### Elastic constant C44, elastic constant C33 and Young's modulus for a set of crystals of space group I-42d

MACE-MPA-0 calculations performed in MACE provide the elastic constant C44, elastic constant C33 and Young's modulus of the 10 crystals of space group I-42d collected here.

| crystal | C44 (GPa) | C33 (GPa) | Young's modulus (GPa) |
|---|---|---|---|
| MgCl2 | 4.4 | 11.86 | 8.9 |
| CdGeAs2 | 25.2 | 59.04 | 51.4 |
| LiGaS2 | 35.3 | 63.44 | 60.6 |
| CdGeP2 | 29.6 | 70.00 | 62.4 |
| AlAgO2 | 25.7 | 115.01 | 63.5 |
| ZnSnAs2 | 33.5 | 79.89 | 65.5 |
| Ga2SiS | 31.0 | 79.23 | 71.4 |
| LiBS2 | 54.1 | 97.51 | 100.8 |
| Si2PbN4 | 82.2 | 169.04 | 146.9 |
| B2TeC | 140.1 | 252.69 | 265.6 |

Among these crystals, B2TeC has the highest Young's modulus (265.6 GPa) and MgCl2 the lowest Young's modulus (8.9 GPa). A higher elastic constant C33 is, for most entries, accompanied by a higher Young's modulus. AlAgO2 and Ga2SiS run counter to this tendency. With 115.01 GPa, AlAgO2 has a higher elastic constant C33 than Ga2SiS with 79.23 GPa, but a lower Young's modulus: 63.5 GPa compared with 71.4 GPa.